## Comparison of point defects in crystals that contain nitrogen by maximum gap near the Fermi level, substitution energy and maximum atomic spin moment

We calculate maximum gap near the Fermi level, substitution energy and maximum atomic spin moment for 9 point defects in crystals that contain nitrogen with r2SCAN, using the unnamed plane-wave code, and list them below.

| crystal | crystal structure | defect | max. gap near the Fermi level (eV) | substitution energy (eV) | max. spin moment of an atom (μB) |
|---|---|---|---|---|---|
| NaNO3 | R-3c | Ge-doped, cell of 30 atoms | 3.5 | −0.28 | 0.216 |
| Si3N4 | P6_3/m | C-doped, cell of 42 atoms | 2.8 | 3.51 | 0.405 |
| Ge3N4 | P31c | B-doped, cell of 28 atoms | 2.6 | 0.76 | 0.279 |
| GaN | zinc blende | V-doped, cell of 32 atoms | 1.8 | 0.02 | 1.581 |
| Mg2InSbN4 | Pmn2_1 | Ge-doped, cell of 32 atoms | 1.5 | 0.62 | 0.351 |
| MnCN2 | R-3m | P-doped, cell of 32 atoms | 1.5 | 2.40 | 4.380 |
| YGa2N3 | P3m1 | Zn-doped, cell of 24 atoms | 1.4 | 2.36 | 0.184 |
| Ca2NCl | R-3m | Si-doped, cell of 28 atoms | 1.0 | 4.29 | 0.343 |
| YN | P6_3/mmc | Si-doped, cell of 48 atoms | 0.6 | 5.96 | 0.308 |

The maximum gap near the Fermi level is largest for Ge-doped NaNO3, at 3.5 eV, and smallest for Si-doped YN, at 0.6 eV. Across the table, substitution energies and maximum gaps near the Fermi level mostly move in opposite directions. Compare C-doped Si3N4 with Ge-doped Mg2InSbN4: the substitution energy of C-doped Si3N4 is higher at 3.51 eV (against 0.62 eV), but its maximum gap near the Fermi level of 2.8 eV is larger than the 1.5 eV of Ge-doped Mg2InSbN4. The defects are neutral. Their energies refer to atoms exchanged with the pure elements.